For 11 films that contain arsenic, the surface energy and maximum atomic spin moment were calculated with PBEsol in Quantum ESPRESSO 7.5, and the results are collected in the following table.

\begin{tabular}{lrrrr}
\hline
crystal & crystal structure & film & surface energy (J/m²) & max. spin moment of an atom (μB) \\
\hline
CaCoNiAs2(100) & I-4m2 & 4.0 Å & 1.0 & 0.00 \\
SrCo2As2(101) & I4/mmm & 3.7 Å & 1.1 & 0.84 \\
CrFeAs2(010) & Pmc2\_1 & 6.0 Å & 2.0 & 2.01 \\
Fe2Ni2AsP(11-20) & R-3m & 3.7 Å & 1.5 & 2.09 \\
RbFe2As2(101) & I4/mmm & 7.2 Å & 1.0 & 2.15 \\
Fe2As(001) & P4/nmm & 11.6 Å & 1.0 & 2.47 \\
VCr2As2I2(001) & C2/m & 12.2 Å & 0.1 & 2.97 \\
Na2CdFeAs2(001) & P-4m2 & 21.6 Å & 0.2 & 2.98 \\
MnAsO3(11-20) & R3m & 5.5 Å & 0.7 & 3.04 \\
BaNbMnAs2(100) & I-4m2 & 8.0 Å & 1.2 & 3.05 \\
MnCuAs(100) & P4/nmm & 8.9 Å & 1.1 & 3.13 \\
\hline
\end{tabular}

No clear relation between the surface energy and the maximum atomic spin moment can be discerned in this table. The largest maximum atomic spin moment in the table is found for MnCuAs(100) (3.13 μB), and the smallest maximum atomic spin moment for CaCoNiAs2(100) (0.00 μB).